Crystals of space group P-6m2, with volume per atom, formation energy and density

Calculated volume per atom, formation energy and density are tabulated for 13 crystals of space group P-6m2. Calculations were done with PBE in GPAW. The mean atomic mass is given by the chemical formula alone and was not calculated.

| crystal | volume per atom (Å³) | mean atomic mass (u) | formation energy (eV/atom) | density (g/cm³) |
|---|---|---|---|---|
| Cd2BiBr | 30.536 | 128.4 | -0.17 | 6.98 |
| V3Fe3Sn2 | 14.728 | 69.7 | 0.00 | 7.86 |
| Al3Cu3Rh2 | 14.694 | 59.7 | -0.35 | 6.74 |
| HgSbTe2 | 37.589 | 144.4 | 0.05 | 6.38 |
| TaMoB4 | 9.505 | 53.4 | -0.55 | 9.32 |
| Mo2AsP | 15.426 | 74.4 | -0.46 | 8.01 |
| Si2Pb | 26.814 | 87.8 | 0.37 | 5.44 |
| Si3GePb2 | 27.608 | 95.2 | 0.35 | 5.73 |
| CaY2SnS6 | 26.086 | 52.9 | -1.38 | 3.37 |
| NaIn2TlC2 | 20.811 | 80.2 | 0.81 | 6.40 |
| Ba6NaSc | 52.898 | 111.5 | 0.18 | 3.50 |
| HfGeN2 | 12.721 | 69.8 | -0.33 | 9.11 |
| NbV2N3 | 9.466 | 39.5 | -1.08 | 6.92 |

TaMoB4 has the highest density in the table, at 9.32 g/cm³. CaY2SnS6 has the lowest, at 3.37 g/cm³. A higher density mostly goes with a smaller volume per atom here.

The trend is not followed by HgSbTe2 and CaY2SnS6. The density of HgSbTe2 is higher (6.38 g/cm³, against 3.37 g/cm³ for CaY2SnS6), while the volume per atom of HgSbTe2, at 37.589 Å³, is larger than the 26.086 Å³ of CaY2SnS6. Although more volume per atom is taken up in HgSbTe2 than in CaY2SnS6, HgSbTe2 is the denser. The reason is the mean atomic mass: 144.4 u against 52.9 u. Density being mass over volume per atom, the heavier atoms outweigh the extra volume. A close match in density is found for Cd2BiBr and NbV2N3, at 6.98 g/cm³ and 6.92 g/cm³. In volume per atom they are clearly apart, at 30.536 Å³ and 9.466 Å³. With PBE, volumes usually come out slightly too large, which makes densities slightly too low.